**Computed mean nearest-neighbour distance and density of crystals of space group P3m1**

For 17 crystals of space group P3m1, I calculated the mean nearest-neighbour distance and density with optB88-vdW in VASP, and the results are in the table below. Only the mean atomic mass is not a result of the calculations, since it follows from the formula.

| crystal | mean nearest-neighbour distance (Å) | density (g/cm³) | mean atomic mass (u) |
|---|---|---|---|
| SnAsBr | 2.816 | 5.229 | 91 |
| CuAuPd2 | 2.694 | 12.872 | 118 |
| GePb4C | 2.652 | 9.031 | 152 |
| HfSeS | 2.596 | 6.698 | 97 |
| Hf2SeS3 | 2.594 | 6.377 | 89 |
| Hg2PCl | 2.582 | 6.630 | 117 |
| Al2CuRh | 2.519 | 6.343 | 55 |
| GaAuSe2 | 2.513 | 6.630 | 106 |
| Al3Ga3SbAs5 | 2.504 | 4.413 | 66 |
| HfTa2NbAl2Co6 | 2.495 | 10.725 | 87 |
| MoSeS | 2.477 | 5.832 | 69 |
| SiGe | 2.406 | 3.814 | 50 |
| GePb4C3 | 2.402 | 8.565 | 117 |
| MnFeNi | 2.391 | 8.900 | 56 |
| YScInN3 | 2.326 | 6.189 | 48 |
| TiCrC | 2.029 | 5.517 | 37 |
| WSi2C3 | 1.919 | 6.717 | 46 |

SnAsBr has the largest mean nearest-neighbour distance in the table, at 2.816 Å, and WSi2C3 the smallest, at 1.919 Å. Broadly speaking, a crystal with a larger mean nearest-neighbour distance also has a higher mean atomic mass, but the pattern is not strict. Al2CuRh doesn't follow this. Its mean nearest-neighbour distance is larger than that of GePb4C3 (2.519 Å against 2.402 Å), yet its mean atomic mass, 55 u, is lower than the 117 u of GePb4C3. With 2.402 Å for GePb4C3 and 2.391 Å for MnFeNi, the mean nearest-neighbour distance is close, but the mean atomic mass comes out at 117 u and 56 u respectively.